### Calculated lattice thermal conductivity at 300 K, bulk modulus and entropy at 298 K for crystals of space group P-3m1

We calculated lattice thermal conductivity at 300 K, bulk modulus and entropy at 298 K for 9 crystals of space group P-3m1 with PBEsol, using VASP, and put the results in the table below.

\begin{tabular}{lrrr}
\hline
crystal & lattice thermal conductivity at 300 K (W/(m K)) & bulk modulus (GPa) & entropy at 298 K (J/(K·mol of atoms)) \\
\hline
Sc2InN3 & 11.97 & 202.15 & 18.6 \\
CaCd2As2 & 2.47 & 56.14 & 40.0 \\
SrZn2N2 & 8.87 & 122.15 & 24.8 \\
Sc2AlN3 & 23.07 & 225.11 & 14.0 \\
La2SeO2 & 10.43 & 100.87 & 28.9 \\
BaMg2Sb2 & 6.23 & 39.57 & 39.0 \\
K2PdC2 & 6.49 & 37.96 & 33.0 \\
SrZn2As2 & 5.09 & 61.05 & 37.5 \\
Sc2GaN3 & 10.61 & 216.63 & 17.3 \\
\hline
\end{tabular}

Entropy at 298 K and lattice thermal conductivity at 300 K mostly pull in opposite directions in this table. It doesn't hold for Sc2InN3 compared with Sc2GaN3. Its entropy at 298 K is higher (18.6 J/(K·mol of atoms) against 17.3 J/(K·mol of atoms)), yet its lattice thermal conductivity at 300 K, at 11.97 W/(m K), is higher than that of Sc2GaN3, at 10.61 W/(m K). The 3 crystals that contain scandium have a mean lattice thermal conductivity at 300 K of 15.22 W/(m K), the rest 6.60 W/(m K). In the series Sc2AlN3 23.07 W/(m K), Sc2GaN3 10.61 W/(m K), Sc2InN3 11.97 W/(m K), only one element changes down its group, but lattice thermal conductivity at 300 K goes up and down.